The data set covers 12 crystals of space group R-3m. Their density of states near the Fermi level and Fermi velocity are computed values, from AM05 calculations run in VASP. Structures were taken as relaxed with PBE prior to the calculations reported here. Mean atomic masses are included for reference and are derived from the formulae, not from the calculations.

```
crystal  DOS within 0.2 eV of the Fermi level (states/eV per atom)  mean atomic mass (u)  mean Fermi velocity (×10⁵ m/s)
CrMoN2                                                         0.7                 43.99                             3.5
ZrMoN2                                                         0.5                 53.80                             4.8
NbMoN2                                                         0.7                 54.22                             5.5
AlAg                                                           0.4                 67.43                             9.6
TaMoN2                                                         0.7                 76.23                             5.7
MnPd                                                           0.7                 80.68                             4.8
FePd                                                           0.9                 81.13                             3.6
NiPd                                                           1.7                 82.56                             2.7
CoPd                                                           1.2                 82.68                             3.3
GeSn                                                           0.2                 95.67                             5.2
PdPt                                                           2.0                150.75                             3.3
PtTe                                                           0.5                161.34                             7.7
```

- Of the crystals listed, NiPd has the lowest Fermi velocity (2.7 ×10⁵ m/s) and AlAg the highest (9.6 ×10⁵ m/s).
- Crystals with a higher density of states near the Fermi level generally have a lower Fermi velocity, although the pattern is not without exceptions.
- TaMoN2 and ZrMoN2 go against this tendency. The density of states near the Fermi level of TaMoN2 is higher (0.7 states/eV per atom compared with 0.5 states/eV per atom), but its Fermi velocity, at 5.7 ×10⁵ m/s, is higher than the 4.8 ×10⁵ m/s of ZrMoN2.
- Taking only the 5 crystals that contain palladium, the mean Fermi velocity comes to 3.5 ×10⁵ m/s. The other crystals give a mean of 6.0 ×10⁵ m/s.